**Calculated mean nearest-neighbour distance and minimum direct gap for films that contain chlorine**

The table lists mean nearest-neighbour distance and minimum direct gap for 6 films that contain chlorine, all calculated with PBEsol in Quantum ESPRESSO.

```
crystal          crystal structure    film  mean nearest-neighbour distance (Å)  minimum direct gap (eV)
Cd2PCl(11-20)                 P3m1   4.3 Å                                 2.45                      2.3
LiCl(110)                rock salt   5.4 Å                                 2.46                      4.7
Na5BrCl4(11-20)               R-3m   4.0 Å                                 2.65                      4.3
K3Na2Cl5(010)                 Immm   6.1 Å                                 2.91                      5.0
RbKCl2(11-20)                 R-3m   4.5 Å                                 2.99                      4.6
KCl(001)                 rock salt  15.6 Å                                 3.10                      5.0
```

The largest mean nearest-neighbour distance in the table is that of KCl(001) (3.10 Å), the smallest that of Cd2PCl(11-20) (2.45 Å). Where the mean nearest-neighbour distance is larger, the minimum direct gap tends to be larger as well. Na5BrCl4(11-20) goes against this: its mean nearest-neighbour distance is larger than that of LiCl(110) (2.65 Å against 2.46 Å), yet its minimum direct gap of 4.3 eV is smaller than the 4.7 eV of LiCl(110). For Cd2PCl(11-20) and LiCl(110) the mean nearest-neighbour distance is almost equal (2.45 Å, 2.46 Å), while the minimum direct gap is 2.3 eV for the first and 4.7 eV for the second.